### Computed values of volume per atom and formation energy for crystals of four elements

For 12 crystals of four elements, the volume per atom and formation energy were calculated with r2SCAN, using VASP, and the results are collected in the following table. The mean atomic mass is included for reference. It is fixed by the formula and does not come from the calculations.

| crystal | volume per atom (Å³) | mean atomic mass (u) | formation energy (eV/atom) |
|---|---|---|---|
| Al5InSb5As (Pm) | 29.277 | 77.79 | −0.2917 |
| MgZn2TeSe2 (P3m1) | 25.944 | 73.43 | −0.8578 |
| Ga5SbAs2P2 (R3m) | 22.887 | 68.22 | −0.3874 |
| Zn2CdSeS2 (P3m1) | 22.407 | 64.38 | −0.8323 |
| ScAl2GaP4 (P4/mmm) | 17.035 | 36.57 | −0.5537 |
| WMoSn2O10 (Pm) | 15.760 | 48.37 | −1.7766 |
| Hf3CoNiSi3 (Cmc2_1) | 14.953 | 92.17 | −0.8662 |
| Sc2SnPbO6 (P4/mmm) | 14.112 | 51.18 | −1.4472 |
| YMg2TaO6 (P4/mmm) | 13.879 | 41.45 | −2.5026 |
| TiTa2VC2 (Pm) | 12.840 | 80.79 | −0.6815 |
| ZrHf2NbO8 (P-42m) | 10.954 | 55.76 | −3.5213 |
| SiGeSn2O8 (Immm) | 10.295 | 38.84 | −2.0469 |

A tendency can be seen in the table: where the volume per atom is larger, the formation energy is usually higher too. If WMoSn2O10 is compared with TiTa2VC2, the tendency is seen to be reversed. The volume per atom of WMoSn2O10 (15.760 Å³) is larger than that of TiTa2VC2 (12.840 Å³), whereas its formation energy (−1.7766 eV/atom) is lower than that of TiTa2VC2 (−0.6815 eV/atom). At one end of the range lies Al5InSb5As, whose volume per atom of 29.277 Å³ is the largest in the table. At the other end lies SiGeSn2O8, with 10.295 Å³.